### Summary of elastic constant C11, mean nearest-neighbour distance and elastic constant C12 for crystals that contain carbon

The table lists the elastic constant C11, mean nearest-neighbour distance and elastic constant C12 of 15 crystals that contain carbon, calculated with PET-OMAD-S in UPET 0.3.1.

| crystal | structure | C11 (GPa) | mean nearest-neighbour distance (Å) | C12 (GPa) |
|---|---|---|---|---|
| HfWMoC3 | P3m1 | 457 | 2.19 | 168.7 |
| ZrVC2 | P4/mmm | 464 | 2.20 | 184.9 |
| Nb2MoCN2 | P3m1 | 414 | 2.15 | 192.6 |
| TiMoC | P3m1 | 394 | 2.10 | 115.2 |
| Si3Ge3PbC | P3m1 | 140 | 2.25 | 48.6 |
| HfNbAlC | P-3m1 | 259 | 2.37 | 75.7 |
| ZrHf3CN3 | R3m | 447 | 2.25 | 134.4 |
| SiC7 | P3m1 | 772 | 1.57 | 161.2 |
| Si2GeSnC2 | I-4m2 | 204 | 2.06 | 65.0 |
| Ti2Al3C4 | P6_3/mmc | 398 | 2.04 | 155.2 |
| Si4PbC5 | P3m1 | 380 | 1.91 | 98.0 |
| GeSn4C3 | P-43m | 147 | 2.27 | 75.3 |
| Zr5HfCN5 | P3m1 | 416 | 2.27 | 130.1 |
| Ti4GeC3 | P-43m | 164 | 2.10 | 114.9 |
| TaNb2V3C6 | P-6 | 377 | 2.01 | 210.6 |

For SiC7, an elastic constant C11 of 772 GPa is obtained, the highest in the table. The lowest, 140 GPa, is obtained for Si3Ge3PbC. Crystals with a higher elastic constant C11 tend to have a higher elastic constant C12 as well, though not without exceptions.

The tendency does not hold for ZrHf3CN3 compared with TaNb2V3C6. With elastic constant C11 values of 447 GPa and 377 GPa, their elastic constants C12 are 134.4 GPa and 210.6 GPa, so the elastic constant C12 of ZrHf3CN3 is lower. Nearly equal values of the elastic constant C11 are found for Si4PbC5 and TaNb2V3C6 (380 GPa, 377 GPa), but the elastic constant C12 is clearly different (98.0 GPa against 210.6 GPa).